## Table of defect formation energy and maximum gap near the Fermi level, point defects in crystals that contain aluminium

Calculation setup: r2SCAN, code VASP 6.6.1. The table gives defect formation energy and maximum gap near the Fermi level for 9 point defects in crystals that contain aluminium.

```
crystal        crystal structure                                                      defect  defect formation energy (eV)  max. gap near the Fermi level (eV)
AlGa3O6                       R3                  Ga vacancy (site 3 of 3), cell of 39 atoms                         9.630                                3.45
ScZn3AlO6                    R3m           Al-on-Zn antisite (site 2 of 3), cell of 33 atoms                        −2.054                                2.64
Al5InN6                       Cm                  Al vacancy (site 4 of 5), cell of 35 atoms                         9.227                                1.89
Al2InAs2P                   P3m1  P-on-As antisite (next to 3 Al and 1 In), cell of 54 atoms                        −0.074                                1.81
Zn3Al2SnO8                    Cm                            H interstitial, cell of 29 atoms                         1.858                                1.75
ScAlN2                    Pna2_1                   N vacancy (site 2 of 2), cell of 31 atoms                         5.253                                1.33
AlIn3N4                       Pm                         In-on-Al antisite, cell of 32 atoms                         2.704                                0.67
Sc8Al2GaInN12                P-1                   N vacancy (site 6 of 6), cell of 23 atoms                         4.798                                0.66
AlGaAsP                     Pmm2           As-on-Al antisite (site 3 of 3), cell of 24 atoms                         3.002                                0.36
```

Knowing the defect formation energy of a crystal here tells you little about its maximum gap near the Fermi level. The largest maximum gap near the Fermi level in the table belongs to the Ga vacancy in AlGa3O6 (3.45 eV), the smallest to the As-on-Al antisite in AlGaAsP (0.36 eV). Mean maximum gap near the Fermi level: 2.61 eV for the 3 crystals that contain oxygen, 1.12 eV for the remaining ones. The energies are for neutral defects, and atoms added or removed are exchanged with the pure elements.